## Poisson's ratio, density and transverse speed of sound in elemental crystals, computed values

Below are Poisson's ratio, density and transverse speed of sound for 12 elemental crystals. All numbers come from EAM calculations run in LAMMPS 22 Jul 2025.

```
crystal	structure	Poisson's ratio	density (g/cm³)	transverse speed of sound (km/s)
Mg	C2/m	0.29	1.77	3.2
Mg	P6_3/mmc	0.29	1.78	3.2
Ti	hcp	0.31	4.50	3.3
Zr	hcp	0.36	6.47	2.2
Zr	fcc	0.36	6.51	2.1
Fe	bcc	0.29	7.88	3.2
Co	fcc	0.35	8.76	2.6
Cu	fcc	0.34	8.94	2.3
Mo	bcc	0.30	10.19	3.5
Ru	fcc	0.24	11.73	4.2
Ta	bcc	0.34	16.68	2.0
Re	fcc	0.31	20.90	2.8
```

The transverse speed of sound ranges from 2.0 km/s for Ta to 4.2 km/s for Ru. Crystals with a higher Poisson's ratio mostly have a lower transverse speed of sound, though not in every case. Compare Ti with Mg (C2/m). The Poisson's ratio of Ti is 0.31, that of Mg (C2/m) 0.29, and yet the transverse speed of sound of Ti (3.3 km/s) is higher than that of Mg (C2/m) (3.2 km/s). A further exception: Zr (hcp) has the higher Poisson's ratio (0.36 against 0.34 for Ta), but its transverse speed of sound (2.2 km/s) is higher than the 2.0 km/s of Ta.